Listed here are the estimated Vickers hardness, bulk modulus and Debye temperature of 18 crystals of space group Pm. All values were obtained from PBEsol calculations run in VASP.

| crystal | estimated Vickers hardness (GPa) | bulk modulus (GPa) | elastic Debye temperature (K) |
|---|---|---|---|
| B4PN3 | 39.48 | 287.62 | 1498.3 |
| Si7SnC8 | 24.75 | 207.42 | 958.9 |
| Al2Ga2PN3 | 12.63 | 151.73 | 623.1 |
| Al2GaBP2N2 | 11.05 | 141.66 | 639.1 |
| Si10GeSn | 8.40 | 84.23 | 506.6 |
| Al7GaP8 | 6.78 | 86.65 | 506.9 |
| Al3InP4 | 6.11 | 81.33 | 432.5 |
| Ga4Sb2AsP | 5.70 | 60.93 | 303.3 |
| Al8SbAs7 | 5.49 | 69.23 | 358.2 |
| GaInAsP | 5.47 | 67.97 | 308.5 |
| Ga2In2SbAsP2 | 4.91 | 62.11 | 283.9 |
| Al2In2SbP3 | 4.73 | 64.26 | 312.2 |
| Al2Ga2Sb3P | 4.71 | 57.27 | 289.0 |
| In4AsP3 | 4.58 | 63.64 | 276.2 |
| Al2GaInSb2As2 | 4.49 | 56.75 | 273.8 |
| Al3GaSb4 | 4.33 | 53.47 | 270.7 |
| AlGa2InSb3P | 4.13 | 53.85 | 254.8 |
| Al2GaInSb4 | 3.96 | 50.24 | 244.5 |

Where a crystal has a higher estimated Vickers hardness than another, its Debye temperature is in most cases higher as well. A counterexample is given by Ga4Sb2AsP and Al2In2SbP3. Although Ga4Sb2AsP has the higher estimated Vickers hardness (5.70 GPa against 4.73 GPa), a lower Debye temperature is obtained for it (303.3 K against 312.2 K). Of the crystals listed, 3 contain nitrogen. Their mean estimated Vickers hardness is 21.05 GPa, against 6.57 GPa for the remainder.